# Films with (010) faces that contain chlorine, calculated surface energy and ionisation energy

For 11 films with (010) faces that contain chlorine, surface energy and ionisation energy were calculated with PBE, using GPAW.

| crystal | crystal structure | film | surface energy (J/m²) | ionisation energy (eV) |
|---|---|---|---|---|
| Cs3ClO(010) | Pnma | 6.7 Å | 0.13 | 2.096 |
| Y2Cl3(010) | C2/m | 3.8 Å | 0.51 | 3.014 |
| Cu2ICl(010) | Pmc2_1 | 7.0 Å | 0.00 | 4.829 |
| GaCuAsCl(010) | Cc | 7.9 Å | 0.17 | 4.900 |
| Cs2BrCl(010) | C2/m | 10.2 Å | 0.17 | 5.292 |
| Na2MnCl4(010) | Pbam | 18.1 Å | 0.21 | 5.405 |
| BiSeCl(010) | Pnma | 4.2 Å | 0.18 | 5.850 |
| CsGeBr2Cl(010) | Cm | 4.0 Å | 0.08 | 5.939 |
| Na3ScCl6(010) | P2_1/c | 3.6 Å | 0.33 | 6.717 |
| KCdCl3(010) | Pnma | 8.1 Å | 0.16 | 7.146 |
| BaCl2(010) | Pnma | 7.1 Å | 0.25 | 7.371 |

In this table the ionisation energy and the surface energy show no clear relation.